The table lists density and volume per atom for 8 crystals that contain aluminium, calculated with r2SCAN in the unnamed code. Mean atomic mass is not a calculated result. It follows from the formula.

| crystal | density (g/cm³) | volume per atom (Å³) | mean atomic mass (u) |
|---|---|---|---|
| Al2InN3 (P3m1) | 4.84 | 12.1 | 35.1 |
| AlNi2 (P-3m1) | 7.12 | 11.2 | 48.1 |
| LaAlO3 (cubic perovskite) | 6.54 | 10.9 | 42.8 |
| AlGa2As3 (P3m1) | 4.75 | 22.8 | 65.2 |
| Al3Sb2P (Imm2) | 3.76 | 26.1 | 59.2 |
| AlCu (rock salt) | 4.82 | 15.6 | 45.3 |
| Al5Ru3 (Pmmm) | 6.67 | 13.6 | 54.8 |
| Al2Cu (P4/mmm) | 4.09 | 15.9 | 39.2 |

A higher density generally goes with a smaller volume per atom here, though not in every case. Compare AlNi2 and LaAlO3. AlNi2 has a higher density (7.12 g/cm³ vs 6.54 g/cm³), but its volume per atom is larger: 11.2 Å³ vs 10.9 Å³. The higher density of AlNi2 comes from heavier atoms (48.1 u on average, against 42.8 u for LaAlO3), which more than make up for its larger volume per atom. The volume per atom of Al3Sb2P, 26.1 Å³, is the largest in the table. That of LaAlO3, 10.9 Å³, is the smallest.